**A data brief on crystals of space group R3m: volume per atom and density**

This brief collects calculated values of volume per atom and density for 18 crystals of space group R3m. All calculations were done with PET-MAD-S 1.6 in UPET 0.3.1.

| crystal | volume per atom (Å³) | density (g/cm³) |
|---|---|---|
| AlInBi2 | 35.198 | 6.602 |
| AlInSbP | 27.450 | 4.454 |
| Mg2AsCl | 26.389 | 2.501 |
| Cd3Hg2SeS4 | 26.345 | 5.960 |
| Al2In2As3P | 24.927 | 4.491 |
| BePbAs2 | 23.758 | 6.396 |
| In4P3N | 22.969 | 5.117 |
| AlBBiAs | 21.965 | 6.080 |
| Si3Ge4 | 21.610 | 4.114 |
| BaZrO2 | 20.057 | 5.393 |
| GePb3C4 | 17.157 | 8.980 |
| AlInB2P4 | 16.958 | 3.517 |
| Si4Ge2SnC3 | 15.385 | 4.450 |
| NaMoSO | 13.477 | 5.144 |
| AlB4P5 | 13.124 | 2.848 |
| TiMoSiC | 12.853 | 5.940 |
| TiTaCN | 10.462 | 10.112 |
| ScAlGa2N4 | 9.562 | 5.805 |

There is no clear connection between the density and the volume per atom of these crystals. To obtain density in g/cm³, divide the mean atomic mass in u by the volume per atom in Å³ and multiply by 1.6605.